We calculated the band gap on the k-point mesh and maximum atomic spin moment of 6 crystals that contain cobalt. The method was r2SCAN, and the program was VASP. The results are in the table. We did not relax the structures here. That had been done earlier with PBE+U. Zero stands for any gap under 0.1 eV.

| crystal | structure | gap on the k-point mesh (eV) | max. spin moment of an atom (μB) |
|---|---|---|---|
| Mg3CoSi2O8 | Imma | 1.4 | 2.68 |
| La2CoRuO6 | P2_1/c | 0.3 | 2.58 |
| Ba3GaCoO6 | R-3c | 2.3 | 0.00 |
| Li2VCoF7 | Imma | 0.8 | 2.76 |
| SrInCo4O7 | Cmc2_1 | 0.0 | 2.79 |
| RbCd3CoF9 | Cc | 0.4 | 2.78 |

The maximum atomic spin moment ranged from 0.00 μB for Ba3GaCoO6 to 2.79 μB for SrInCo4O7. A larger maximum atomic spin moment generally went with a smaller band gap on the k-point mesh. This was a tendency, not a strict rule. The tendency failed for Li2VCoF7 and La2CoRuO6. Li2VCoF7 had a larger maximum atomic spin moment (2.76 μB against 2.58 μB). But its band gap on the k-point mesh of 0.8 eV was larger than the 0.3 eV of La2CoRuO6.